Calculated density of states near the Fermi level, Fermi velocity and mean nearest-neighbour distance of crystals of space group R-3m that contain tantalum

This exercise uses 20 crystals of space group R-3m that contain tantalum. Their density of states near the Fermi level, Fermi velocity and mean nearest-neighbour distance come from calculations with PBEsol in GPAW.

| crystal | DOS within 0.2 eV of the Fermi level (states/eV per atom) | mean Fermi velocity (×10⁵ m/s) | mean nearest-neighbour distance (Å) |
|---|---|---|---|
| TaVTe2 | 1.231 | 3.10 | 2.756 |
| TaVS2 | 1.087 | 3.25 | 2.467 |
| TaVSi2 | 0.783 | 3.57 | 2.459 |
| TaV | 1.790 | 3.63 | 2.774 |
| TaMoSi2 | 0.901 | 3.70 | 2.501 |
| Ta2C | 0.612 | 3.83 | 2.167 |
| TiTa3 | 1.567 | 3.98 | 2.823 |
| Ta2AlC | 0.647 | 4.07 | 2.344 |
| TiTa | 1.512 | 4.17 | 2.908 |
| Ta3Al | 0.837 | 4.42 | 2.778 |
| TaWSi2 | 0.736 | 4.62 | 2.507 |
| HfTaSi2 | 0.539 | 4.73 | 2.583 |
| TaAl | 0.636 | 4.85 | 2.868 |
| TaNbSi2 | 0.634 | 4.92 | 2.552 |
| TaNbAs2 | 0.835 | 5.00 | 2.604 |
| ZrTa | 1.388 | 5.06 | 3.027 |
| TaW | 1.098 | 5.07 | 2.817 |
| Ta2SiC | 0.644 | 5.25 | 2.311 |
| TaMo | 0.924 | 5.64 | 2.729 |
| TaWC2 | 0.369 | 7.52 | 2.190 |

The density of states near the Fermi level and the mean nearest-neighbour distance mostly rise together. A crystal with a higher density of states near the Fermi level usually has a larger mean nearest-neighbour distance. The trend has exceptions. One is TaVS2. Its density of states near the Fermi level is 1.087 states/eV per atom, above the 0.636 states/eV per atom of TaAl. But its mean nearest-neighbour distance, 2.467 Å, is smaller than the 2.868 Å of TaAl. Compare TaVSi2 and HfTaSi2 as well. The density of states near the Fermi level is 0.783 states/eV per atom for TaVSi2 and 0.539 states/eV per atom for HfTaSi2. The higher density of states near the Fermi level thus belongs to TaVSi2. Even so, the mean nearest-neighbour distance of TaVSi2 (2.459 Å) is smaller than that of HfTaSi2 (2.583 Å). Of all the crystals, ZrTa has the largest mean nearest-neighbour distance. It is 3.027 Å. At the other end stands Ta2C, with 2.167 Å. Ta2AlC and TaAl have nearly the same density of states near the Fermi level, 0.647 states/eV per atom and 0.636 states/eV per atom. Their mean nearest-neighbour distance differs clearly: 2.344 Å against 2.868 Å.